Crystals of three elements and their volume per atom, density and formation energy

This table gives calculated volume per atom, density and formation energy for 7 crystals of three elements. All values come from MACE-MPA-0 calculations that we run in MACE 0.3.16.

```
crystal    structure  volume per atom (Å³)  density (g/cm³)  formation energy (eV/atom)
CsNdO2      I4_1/amd                20.895             6.14                     −2.3118
HfCrN           Cmmm                12.334            10.97                     −0.8662
Si2GeN4           Cc                10.382             4.22                     −0.6897
Sn2SeS3         R-3m                24.790             4.61                     −0.3828
CdSiN2          P3m1                12.603             5.55                     −0.1952
CaOs4Sb12       Im-3                24.321             9.09                     −0.1231
Ge3Sn2C3        P3m1                17.332             5.88                      0.5991
```

For this set of crystals, knowing the density tells us little about the formation energy. At 10.97 g/cm³, the density of HfCrN is the highest density in the table. The lowest density belongs to Si2GeN4, with 4.22 g/cm³.